For 6 crystals of space group P6_3/mmc that contain manganese, the maximum atomic spin moments listed here come from calculations with PBE, carried out in FLEUR MaX-R8.1. These calculations started from structures already relaxed with PBEsol. The mean atomic mass shown alongside follows from the formula alone and is not a calculated result.

```
crystal	mean atomic mass (u)	max. spin moment of an atom (μB)
HfMn2	96.1	0.67
ZrMn2	67.0	0.84
Mn3Sn	70.9	1.65
MnCoGe	62.2	2.45
MnAs	64.9	3.10
MnInO3	43.6	3.24
```

HfMn2 has the smallest maximum atomic spin moment in the table (0.67 μB), and MnInO3 the largest (3.24 μB). The mean atomic mass and the maximum atomic spin moment tend to pull in opposite directions: where the mean atomic mass is higher, the maximum atomic spin moment is usually smaller. Not every crystal follows suit. Although Mn3Sn exceeds ZrMn2 in mean atomic mass, with 70.9 u against 67.0 u, its maximum atomic spin moment of 1.65 μB is larger than that of ZrMn2, which is 0.84 μB.